### Computed minimum direct gaps of crystals that contain sodium

The minimum direct gaps given here for 18 crystals that contain sodium were obtained by calculation, using HSE06 as implemented in Quantum ESPRESSO. The calculations use structures that had first been relaxed with PBEsol. The column with the mean atomic mass is derived from the formula of each crystal rather than calculated.

```json
[
  {"crystal": "NaClO3", "structure": "P2_1/m", "minimum direct gap (eV)": 6.89, "mean atomic mass (u)": 21.29},
  {"crystal": "CsRbNaYCl6", "structure": "F-43m", "minimum direct gap (eV)": 6.57, "mean atomic mass (u)": 54.30},
  {"crystal": "NaCl", "structure": "rock salt", "minimum direct gap (eV)": 6.46, "mean atomic mass (u)": 29.22},
  {"crystal": "NaCNO", "structure": "R3m", "minimum direct gap (eV)": 6.06, "mean atomic mass (u)": 16.25},
  {"crystal": "NaH", "structure": "rock salt", "minimum direct gap (eV)": 5.82, "mean atomic mass (u)": 12.00},
  {"crystal": "Na4Br3Cl", "structure": "Pm-3m", "minimum direct gap (eV)": 5.51, "mean atomic mass (u)": 45.89},
  {"crystal": "NaBr", "structure": "rock salt", "minimum direct gap (eV)": 5.30, "mean atomic mass (u)": 51.45},
  {"crystal": "NaNbO3", "structure": "Amm2", "minimum direct gap (eV)": 4.37, "mean atomic mass (u)": 32.78},
  {"crystal": "NaYS2", "structure": "R-3m", "minimum direct gap (eV)": 4.14, "mean atomic mass (u)": 44.00},
  {"crystal": "NaTaO3", "structure": "Cmcm", "minimum direct gap (eV)": 3.91, "mean atomic mass (u)": 50.39},
  {"crystal": "Na2CdSiS4", "structure": "I-42m", "minimum direct gap (eV)": 3.52, "mean atomic mass (u)": 39.34},
  {"crystal": "KNaNb2O6", "structure": "Pmm2", "minimum direct gap (eV)": 3.43, "mean atomic mass (u)": 34.39},
  {"crystal": "NaNbO3", "structure": "Cmcm", "minimum direct gap (eV)": 3.09, "mean atomic mass (u)": 32.78},
  {"crystal": "NaS", "structure": "P6_3/mmc", "minimum direct gap (eV)": 2.37, "mean atomic mass (u)": 27.52},
  {"crystal": "Na2O", "structure": "rutile", "minimum direct gap (eV)": 2.33, "mean atomic mass (u)": 20.66},
  {"crystal": "NaLiS2", "structure": "P3m1", "minimum direct gap (eV)": 2.31, "mean atomic mass (u)": 23.51},
  {"crystal": "KNaNb2S6", "structure": "Pmm2", "minimum direct gap (eV)": 1.09, "mean atomic mass (u)": 44.03},
  {"crystal": "NaSr2SiI", "structure": "P4mm", "minimum direct gap (eV)": 0.28, "mean atomic mass (u)": 70.64}
]
```

The largest minimum direct gap in the table belongs to NaClO3, at 6.89 eV. The smallest belongs to NaSr2SiI, at 0.28 eV. There is no clear connection between the mean atomic mass and the minimum direct gap among these crystals. Averaged over the 4 crystals that contain chlorine, the minimum direct gap is 6.36 eV. For the remaining crystals the mean is 3.43 eV. With a mean atomic mass of 44.00 u for NaYS2 and 44.03 u for KNaNb2S6, the two are close in this respect. Their minimum direct gap, however, differs clearly, at 4.14 eV against 1.09 eV.